Change in volume per atom and substitution energy of arsenic-doped crystals that contain tellurium

Here we compare 8 arsenic-doped crystals that contain tellurium by their change in volume per atom and substitution energy. Every value comes from an LDA calculation in CP2K 2026.2.

```
crystal,crystal structure,defect,change in volume (%),substitution energy (eV)
MgSnTeS,R3m,"As-doped, cell of 52 atoms",-0.03,1.30
TiMoTe2Se2,P3m1,"As-doped, cell of 24 atoms",-0.35,1.53
Bi2Sb4Te9,Cm,"As-doped, cell of 30 atoms",-1.96,0.80
Ti2TeSe3,P3m1,"As-doped, cell of 24 atoms",1.34,1.46
CdHg2Te3,P3m1,"As-doped, cell of 24 atoms",-2.16,0.87
Sn2TeS3,R-3m,"As-doped, cell of 24 atoms",1.02,1.56
GeSb2Te3S,R3m,"As-doped, cell of 28 atoms",-1.25,0.24
Te,C2,"As-doped, +1.5% biaxial strain in the (11-20) plane, cell of 24 atoms",-0.73,0.54
```

No crystal here has a change in volume per atom above that of As-doped Ti2TeSe3, 1.34 %, and none falls below that of As-doped CdHg2Te3, -2.16 %. Where the substitution energy is higher, the change in volume per atom tends to be larger too. The trend does not hold for As-doped CdHg2Te3 and As-doped GeSb2Te3S. The substitution energy of As-doped CdHg2Te3 (0.87 eV) exceeds that of As-doped GeSb2Te3S (0.24 eV), while the change in volume per atom of As-doped CdHg2Te3 (-2.16 %) is smaller than the -1.25 % of As-doped GeSb2Te3S.